# The outward shift of the neighbours, maximum shift of a host atom and defect formation energy of point defects in crystals that contain selenium

For 11 point defects in crystals that contain selenium, the outward shift of the neighbours, maximum shift of a host atom and defect formation energy were calculated with MACE-MPA-0 using MACE 0.3.16, and the results are collected in the following table.

```
crystal,crystal structure,defect,mean outward shift of neighbours (Å),max. shift of a host atom (Å),defect formation energy (eV)
Sn4Se7S,–,"S-on-Se antisite (site 4 of 7), sheet, cell of 36 atoms",0.0,0.03,0.0
InSb3Te3Se3,–,"Te-on-Se antisite (site 1 of 3), sheet, cell of 20 atoms",0.0,0.07,0.3
MgZnCd2Se4,I-4,"Mg-on-Zn antisite, cell of 32 atoms",0.1,0.08,-1.1
Mg4CdSe5,R3m,"Cd-on-Mg antisite (site 3 of 4), cell of 30 atoms",0.1,0.09,1.3
Bi3SbSe6,–,"Se vacancy (site 1 of 6), sheet, cell of 19 atoms",-0.1,0.22,1.5
Sn3Se2S,P-3m1,"S vacancy, cell of 23 atoms",-0.1,0.29,1.4
Ga2SeS,–,"Se vacancy, sheet, cell of 31 atoms",-0.4,0.46,2.4
KAg3Se2,C2/m,"Ag vacancy (next to 7 Ag and 3 Se), cell of 35 atoms",-0.1,0.60,0.2
In2CdSe4,P-42m,"Cd vacancy, cell of 27 atoms",-0.6,0.83,2.6
Zn5HgSe6,Pm,"Se vacancy (site 2 of 6), cell of 23 atoms",-0.2,1.09,3.6
HfSeS,–,"Hf vacancy (next to 1 S and 5 Se), sheet, cell of 26 atoms",-0.3,1.97,6.2
```

On the whole, a higher defect formation energy goes with a smaller outward shift of the neighbours in this table. For the Cd-on-Mg antisite in Mg4CdSe5 and the S-on-Se antisite in Sn4Se7S the tendency does not hold. With 1.3 eV, the defect formation energy of the Cd-on-Mg antisite in Mg4CdSe5 is higher than the 0.0 eV of the S-on-Se antisite in Sn4Se7S, yet its outward shift of the neighbours, 0.1 Å, is larger than 0.0 Å. Energies of the defects are given for atoms exchanged with the pure elements, and the defects themselves are neutral.